Using VASP with r2SCAN, we computed the net spin moment per atom, formation energy, volume per atom and density of 8 crystals that contain phosphorus. The results are listed in the table.

| crystal | net moment per atom (μB) | formation energy (eV/atom) | volume per atom (Å³) | density (g/cm³) |
|---|---|---|---|---|
| Mn3Fe3Sb2P (P-6) | 1.684 | -0.0728 | 14.642 | 7.6 |
| Mn3Fe3SbP2 (P-6) | 1.524 | -0.3145 | 12.746 | 7.5 |
| FePO4 (Pnma) | 0.833 | -2.1260 | 11.017 | 3.8 |
| MgCoPI (Pmm2) | 0.614 | -0.3560 | 25.769 | 3.9 |
| CrPO4 (Cmcm) | 0.500 | -2.4462 | 10.292 | 4.0 |
| Cs2TiPCl (P-6m2) | 0.375 | -0.9818 | 37.253 | 3.4 |
| LiVPO5 (Pnma) | 0.125 | -2.6354 | 10.399 | 3.4 |
| LiVPO5 (C2/m) | 0.125 | -2.5148 | 13.083 | 2.7 |

Splitting the table into the 3 crystals that contain iron and the rest gave a mean net spin moment per atom of 1.347 μB for the first group and 0.348 μB for the second. Crystals with a higher density tended to have a larger net spin moment per atom as well. The trend was broken by CrPO4 and FePO4: although the density of CrPO4 (4.0 g/cm³) was higher than that of FePO4 (3.8 g/cm³), its net spin moment per atom (0.500 μB) was smaller than that of FePO4 (0.833 μB).